The following table contains calculated mean nearest-neighbour distance and density for 11 crystals of space group Pm-3m. The calculations were done with rSCAN in VASP 6.6.1. Unlike the other columns, the mean atomic mass was not calculated but obtained from the formula.

| crystal | mean nearest-neighbour distance (Å) | mean atomic mass (u) | density (g/cm³) |
|---|---|---|---|
| TiTa3B4 | 2.284 | 79.2 | 11.05 |
| Hf3AlC | 2.402 | 114.9 | 10.92 |
| Ti3AuC | 2.253 | 70.5 | 8.12 |
| Mn3NiN | 1.987 | 47.5 | 7.98 |
| Sc3PbB | 2.532 | 70.6 | 5.73 |
| Ge4Se3S | 2.784 | 69.9 | 5.38 |
| Ca3PbO | 2.624 | 68.7 | 5.01 |
| Al4AsP3 | 2.545 | 34.5 | 3.47 |
| Ca3TeC | 2.714 | 52.0 | 3.43 |
| Sc3AlC | 2.438 | 34.8 | 3.16 |
| Ca3SeC | 2.671 | 42.2 | 2.92 |

I obtain the largest mean nearest-neighbour distance for Ge4Se3S, with 2.784 Å, and the smallest for Mn3NiN, with 1.987 Å. Crystals with a higher density tend to have a smaller mean nearest-neighbour distance, although the trend is not without exceptions. For Ge4Se3S and Sc3AlC, the trend is reversed: Ge4Se3S has the higher density of the two (5.38 g/cm³ and 3.16 g/cm³), but the mean nearest-neighbour distance of Ge4Se3S (2.784 Å) is larger than that of Sc3AlC (2.438 Å). The comparison of TiTa3B4 with Mn3NiN gives another exception. The density of TiTa3B4, 11.05 g/cm³, is higher than the 7.98 g/cm³ of Mn3NiN, whereas the mean nearest-neighbour distance of TiTa3B4, 2.284 Å, is larger than the 1.987 Å of Mn3NiN.